Density and volume per atom of crystals that contain oxygen

For 11 crystals that contain oxygen we computed the density and volume per atom with PET-OMat-S in UPET, and the results are collected in the table. The mean atomic mass is not a calculated property here. It is taken straight from the composition given by the formula.

<table>
<tr><th>crystal</th><th>density (g/cm³)</th><th>mean atomic mass (u)</th><th>volume per atom (Å³)</th></tr>
<tr><td>CrO2 (P4_2/mnm)</td><td>4.66</td><td>28</td><td>9.99</td></tr>
<tr><td>YAlO3 (Pnma)</td><td>5.22</td><td>33</td><td>10.43</td></tr>
<tr><td>CdSO4 (Pmn2_1)</td><td>4.41</td><td>35</td><td>13.07</td></tr>
<tr><td>MgSnO2 (R3m)</td><td>4.59</td><td>44</td><td>15.82</td></tr>
<tr><td>MgZn3Cd2O6 (Cm)</td><td>5.43</td><td>45</td><td>13.78</td></tr>
<tr><td>Sr3HfTi2O9 (P4/mmm)</td><td>5.82</td><td>45</td><td>12.95</td></tr>
<tr><td>LaTiSO2 (P4/mmm)</td><td>5.42</td><td>50</td><td>15.38</td></tr>
<tr><td>Ba2ZrTiO6 (Pmm2)</td><td>5.89</td><td>51</td><td>14.38</td></tr>
<tr><td>ZrHfO4 (P2_1)</td><td>8.09</td><td>56</td><td>11.42</td></tr>
<tr><td>ZrHf2NbO8 (P-4m2)</td><td>8.23</td><td>56</td><td>11.25</td></tr>
<tr><td>BiSbO4 (I4_1/a)</td><td>7.79</td><td>66</td><td>14.02</td></tr>
</table>

Crystals with a higher mean atomic mass tend to have a higher density as well, though this is not a strict rule. Compare CdSO4 with CrO2. Although CdSO4 has a higher mean atomic mass (35 u versus 28 u), its density is lower (4.41 g/cm³ versus 4.66 g/cm³).

CdSO4 loses on density because its atoms take up more room, 13.07 Å³ per atom compared with 9.99 Å³ for CrO2. Their greater mass does not make up for that. Among these crystals, CdSO4 has the lowest density, 4.41 g/cm³, while ZrHf2NbO8 has the highest density, 8.23 g/cm³. The mean density is 7.40 g/cm³ among the 3 crystals that contain zirconium and 5.42 g/cm³ among the rest. Bear in mind that these calculations say nothing about whether every crystal here can be made, and some are known only on paper.